### Density, Debye temperature and Poisson's ratio in crystals that contain calcium, calculated values

Below are 10 crystals that contain calcium. For each, the table gives density, Debye temperature and Poisson's ratio as calculated with PET-OMat-S in UPET 0.3.1.

\begin{tabular}{lrrrr}
\hline
crystal & structure & density (g/cm³) & elastic Debye temperature (K) & Poisson's ratio \\
\hline
CaAg3 & Cu3Au type & 7.1 & 133.7 & 0.4251 \\
CaLa3In4 & I4mm & 6.3 & 200.8 & 0.2794 \\
Ca2Hg2SbAs & P4mm & 6.0 & 150.9 & 0.3131 \\
Ca3TaO4 & Pm-3m & 5.8 & 467.1 & 0.2756 \\
CaMgSn2 & P4/mmm & 4.8 & 219.2 & 0.2926 \\
CaAg & CsCl type & 4.8 & 193.8 & 0.3288 \\
CaZn2CdO4 & Amm2 & 4.7 & 285.4 & 0.3968 \\
Sr4Ca2Li3Pt3 & P1 & 4.6 & 169.7 & 0.2508 \\
Ca2TiVO6 & P4/mmm & 3.9 & 584.5 & 0.3415 \\
CaMgHN & C2 & 2.5 & 628.6 & 0.2045 \\
\hline
\end{tabular}

There is a tendency here. Crystals with a higher density usually have a lower Debye temperature. Ca3TaO4 goes against this: its density is higher than that of Sr4Ca2Li3Pt3 (5.8 g/cm³ against 4.6 g/cm³), yet its Debye temperature is higher (467.1 K against 169.7 K). For density, the top value is 7.1 g/cm³, for CaAg3. The bottom value is 2.5 g/cm³, for CaMgHN.